For 10 nitrogen vacancies in crystals that contain nitrogen, the table reports defect formation energy and outward shift of the neighbours. All entries come from PBEsol calculations run in VASP 6.6.1.

| crystal | crystal structure | defect | defect formation energy (eV) | mean outward shift of neighbours (Å) |
|---|---|---|---|---|
| Cu4HN | P-42m | N vacancy, +1.2% biaxial strain in the (001) plane, cell of 23 atoms | -1.29 | -0.30 |
| HfTi3C2N2 | Pmmm | N vacancy (next to 2 Hf and 4 Ti), cell of 31 atoms | 2.95 | 0.09 |
| Ti4C3N | Pm-3m | N vacancy, cell of 31 atoms | 3.20 | 0.10 |
| GaInN2 | P3m1 | N vacancy (site 3 of 6), cell of 35 atoms | 3.28 | 0.01 |
| Sc3Al2N5 | R-3m | N vacancy (site 3 of 3), cell of 39 atoms | 3.44 | 0.06 |
| TaNbN | P31m | N vacancy (site 1 of 2), cell of 26 atoms | 3.73 | 0.01 |
| Ta6CN2 | P312 | N vacancy (site 1 of 2), cell of 26 atoms | 4.06 | 0.01 |
| Al2B3PN4 | Cm | N vacancy (next to 2 B), cell of 29 atoms | 4.53 | 0.22 |
| Si5GeN8 | F-43m | N vacancy (next to 4 Si), cell of 27 atoms | 5.25 | 0.01 |
| Al2GaN3 | P3m1 | N vacancy (site 3 of 6), cell of 47 atoms | 5.37 | -0.04 |

Comparing defect formation energy with outward shift of the neighbours across the entries reveals no clear pattern. The N vacancy in Al2GaN3 has the highest defect formation energy in the table, at 5.37 eV, and the N vacancy in Cu4HN the lowest, at -1.29 eV. All defects are neutral. Their energies refer to atoms exchanged with the pure elements.